Crystals that contain ruthenium: entropy at 298 K, bulk modulus, Poisson's ratio and Debye temperature

The table below lists the entropy at 298 K, bulk modulus, Poisson's ratio and Debye temperature of 7 crystals that contain ruthenium. All values were calculated with PET-OMAD-S in UPET 0.3.1.

| crystal | structure | entropy at 298 K (J/(K·mol of atoms)) | bulk modulus (GPa) | Poisson's ratio | elastic Debye temperature (K) |
|---|---|---|---|---|---|
| IrRu2 | CdI2 type | 31.23 | 334.72 | 0.2173 | 525.8 |
| YRu2P2 | I4/mmm | 26.56 | 165.68 | 0.2441 | 485.6 |
| LaRu2P2 | I4/mmm | 30.36 | 109.61 | 0.2533 | 368.9 |
| PdRu3 | Cu3Au type | 31.76 | 290.19 | 0.2568 | 508.6 |
| ScZrRu2 | P4/mmm | 30.41 | 162.92 | 0.3090 | 377.6 |
| LaRu3B2 | P6/mmm | 28.20 | 211.96 | 0.3339 | 404.0 |
| Ru2P | antifluorite | 26.77 | 227.95 | 0.3740 | 362.2 |

When the crystals are compared in pairs, the one with the higher Debye temperature usually has the lower Poisson's ratio. The trend does not hold everywhere. Compared with LaRu2P2, LaRu3B2 has a higher Debye temperature (404.0 K against 368.9 K), but its Poisson's ratio is higher (0.3339 against 0.2533).